## Results for crystals of space group R-3: elastic constant C13, minimum optical phonon frequency, elastic constant C11 and transverse speed of sound

For 13 crystals of space group R-3 we calculated elastic constant C13, minimum optical phonon frequency, elastic constant C11 and transverse speed of sound with SevenNet-0, using SevenNet 0.13.0, and collected the results in the table.

| crystal | C13 (GPa) | min. optical phonon at Γ (cm⁻¹) | C11 (GPa) | transverse speed of sound (km/s) |
|---|---|---|---|---|
| YSc2AlO6 | 61.17 | 142.18 | 320.6 | 4.28 |
| Li2TaPO6 | 150.80 | 125.02 | 334.1 | 4.41 |
| Lu2YAlO6 | 47.33 | 114.81 | 313.5 | 3.11 |
| HfZnO3 | 100.37 | 98.73 | 264.8 | 2.00 |
| SiPbB2O6 | 89.94 | 84.68 | 293.6 | 3.17 |
| GePbB2O6 | 82.56 | 83.90 | 253.0 | 2.92 |
| SnPbB2O6 | 72.18 | 76.09 | 207.1 | 2.61 |
| La2HfPbO6 | 34.33 | 74.36 | 181.1 | 2.22 |
| La2AlInO6 | 88.60 | 58.43 | 240.9 | 2.73 |
| NbGa10Mo | 102.83 | 40.28 | 91.9 | 1.22 |
| La3Au4 | 56.37 | 34.76 | 89.3 | 1.17 |
| La2AlGaO6 | 96.72 | 32.18 | 279.0 | 3.39 |
| SnPb6Se7 | 35.16 | 18.08 | 65.0 | 1.54 |

The minimum optical phonon frequency ranges from 18.08 cm⁻¹ for SnPb6Se7 up to 142.18 cm⁻¹ for YSc2AlO6. The minimum optical phonon frequency and the elastic constant C11 tend to rise together: a higher minimum optical phonon frequency usually comes with a higher elastic constant C11.

The tendency does not hold for SnPbB2O6 and La2AlGaO6. The minimum optical phonon frequency of SnPbB2O6 is higher, at 76.09 cm⁻¹ against 32.18 cm⁻¹, but its elastic constant C11 is lower: 207.1 GPa against 279.0 GPa. Replacing one element by its heavier group neighbours, as in SiPbB2O6 84.68 cm⁻¹, GePbB2O6 83.90 cm⁻¹, SnPbB2O6 76.09 cm⁻¹, decreases the minimum optical phonon frequency each time.